## Calculated mean nearest-neighbour distance and work function for films with (100) faces

For 15 films with (100) faces, we calculated the mean nearest-neighbour distance and work function with PBEsol, using GPAW. The results are collected in the following table.

\begin{tabular}{lrrrr}
\hline
crystal & crystal structure & film & mean nearest-neighbour distance (Å) & work function (eV) \\
\hline
Ti3Nb3S2O10(100) & – & 10 Å, S at the surface & 2.002 & 5.30 \\
CoIrSi2(100) & P2\_1 & 9.1 Å & 2.312 & 4.88 \\
CuTe2I(100) & P2\_1/c & 7.9 Å & 2.525 & 4.77 \\
V3B4(100) & Immm & 4.4 Å & 1.928 & 4.75 \\
WP2(100) & C2/m & 3.7 Å & 2.422 & 4.72 \\
CoW2B2(100) & Immm & 4.7 Å & 2.046 & 4.69 \\
W2MoSi5Ge(100) & – & 12 Å, Ge at the surface & 2.514 & 4.66 \\
ZrCuSiAs(100) & P4/nmm & 7.3 Å & 2.484 & 4.60 \\
GaSb(100) & I-4m2 & 8.2 Å & 2.807 & 4.57 \\
CuAgPdSn(100) & Pmn2\_1 & 4.5 Å & 2.657 & 4.48 \\
Al4CuPt(100) & I422 & 9.1 Å & 2.498 & 4.20 \\
SrPtGe3(100) & I4mm & 6.7 Å & 2.627 & 3.97 \\
ScVAlAs(100) & Pmn2\_1 & 5.6 Å & 2.558 & 3.74 \\
SrPd2P2(100) & I4/mmm & 4.2 Å & 2.431 & 3.59 \\
Zr5Ti3Ga2(100) & – & 8 Å, Ga at the surface & 2.843 & 3.47 \\
\hline
\end{tabular}

Zr5Ti3Ga2(100) has the largest mean nearest-neighbour distance of all entries (2.843 Å), while V3B4(100) has the smallest (1.928 Å). The work function and the mean nearest-neighbour distance tend to move in opposite directions: where the work function is larger, the mean nearest-neighbour distance is usually smaller.

This does not hold for GaSb(100) and SrPd2P2(100). The work function of GaSb(100) is larger (4.57 eV against 3.59 eV), but its mean nearest-neighbour distance of 2.807 Å is larger than the 2.431 Å of SrPd2P2(100). Compare CoW2B2(100) and W2MoSi5Ge(100): with a work function of 4.69 eV and 4.66 eV, they are very close, yet the mean nearest-neighbour distance is 2.046 Å for one and 2.514 Å for the other.